The change in volume per atom and distance to the site's neighbours in this table come from PBEsol calculations in VASP 6.6.1 and cover 11 point defects in crystals that contain selenium.

```
crystal,crystal structure,defect,change in volume (%),mean distance to neighbours (Å)
Zn2SeS,P3m1,11.1% P,-0.9,2.2957
ZnHgSeS,P3m1,"Al-doped, cell of 36 atoms",1.2,2.3673
HgCdSe2,Pmn2_1,12.5% Bi,2.9,2.8119
CuBiSeO,P4/nmm,"Co-doped, cell of 32 atoms",0.2,2.6008
Mg3Zn3TeSe5,P31m,6.67% Sb,1.3,2.6344
MgZnSe2,R3m,7.14% P,-0.5,2.4369
InCuSe2,I-42d,25% Cd,-0.6,2.6239
Na2LiCuSe2,P-6m2,"Br-doped, cell of 54 atoms",2.0,2.6626
Mg2Zn2SeS3,P3m1,"Cl-doped, +1.6% biaxial strain in the (0001) plane, cell of 32 atoms",0.6,2.5828
ZnCd3SeS3,Pm,"Li-doped, cell of 32 atoms",0.0,2.4502
Mg2SeS,P-4m2,"I-doped, cell of 32 atoms",2.3,2.9478
```

The largest distance to the site's neighbours in the table belongs to I-doped Mg2SeS (2.9478 Å), the smallest to Zn2SeS with 11.1% P (2.2957 Å). On the whole, distance to the site's neighbours rises with change in volume per atom in this table, with some exceptions. One case against the trend: for Al-doped ZnHgSeS the change in volume per atom is 1.2 % and the distance to the site's neighbours is 2.3673 Å, for InCuSe2 with 25% Cd the change in volume per atom is -0.6 % and the distance to the site's neighbours is 2.6239 Å. The larger change in volume per atom here comes with the smaller distance to the site's neighbours.